# Surface energy and mean nearest-neighbour distance of films that contain niobium: calculated values

We calculated the surface energy and mean nearest-neighbour distance of 17 films that contain niobium using MACE-MPA-0 as implemented in MACE. The table below collects the values.

| crystal | crystal structure | film | surface energy (J/m²) | mean nearest-neighbour distance (Å) |
|---|---|---|---|---|
| NaNbO3(10-11) | R-3 | 17.7 Å | 0.61 | 2.00 |
| NbReGe4(100) | C2/m | 16.5 Å | 0.86 | 2.69 |
| Sr2NbRuO6(100) | I4/m | 8.4 Å | 1.06 | 2.07 |
| NbInO4(001) | P2/c | 7.7 Å | 1.11 | 1.96 |
| NbGa3(100) | I4/mmm | 5.7 Å | 1.52 | 2.71 |
| TaNbAs4(010) | Cm | 10.1 Å | 1.55 | 2.57 |
| NbWSi3Ge(010) | Amm2 | 9.2 Å | 1.63 | 2.59 |
| ZrNb3(010) | Cmmm | 7.2 Å | 1.72 | 2.80 |
| TaNbC2(110) | P4/mmm | 6.6 Å | 1.81 | 2.18 |
| NbAl5(10-10) | P6_322 | 8.7 Å | 1.92 | 2.74 |
| TiNbSi4(010) | Amm2 | 3.5 Å | 1.96 | 2.46 |
| NbNi3(100) | Pmmn | 8.5 Å | 2.20 | 2.55 |
| TaNbN(11-20) | P3m1 | 6.2 Å | 2.32 | 2.07 |
| NbN(11-20) | WC type | 13.3 Å | 2.40 | 2.18 |
| HfTaNbC3(11-20) | P3m1 | 4.8 Å | 2.96 | 2.18 |
| NbMo2(10-10) | P-3m1 | 15.5 Å | 2.98 | 2.68 |
| NbW(100) | Cmmm | 9.6 Å | 2.98 | 2.73 |

The mean nearest-neighbour distances did not follow the surface energies in any evident way. Similar surface energies did not mean similar mean nearest-neighbour distances: HfTaNbC3(11-20) and NbMo2(10-10) had 2.96 J/m² and 2.98 J/m², but 2.18 Å and 2.68 Å.